Calculated values of the lattice parameter a and density are reported for 7 crystals with the rock-salt structure. VASP was used throughout, with PBE as the method.

\begin{tabular}{lrr}
\hline
crystal & a (Å) & density (g/cm³) \\
\hline
LaAu & 6.253 & 9.1 \\
KC & 5.992 & 1.6 \\
NbTe & 5.683 & 8.0 \\
CaRu & 5.674 & 5.1 \\
AgAs & 5.444 & 7.5 \\
NbAs & 5.276 & 7.6 \\
NiH & 3.723 & 7.7 \\
\hline
\end{tabular}

Of all entries, LaAu shows the highest density (9.1 g/cm³) and KC the lowest (1.6 g/cm³). For the crystals in the table, the density gives no clear indication of the lattice parameter a. A similar density does not imply a similar lattice parameter a, as shown by NbAs (7.6 g/cm³, 5.276 Å) and NiH (7.7 g/cm³, 3.723 Å).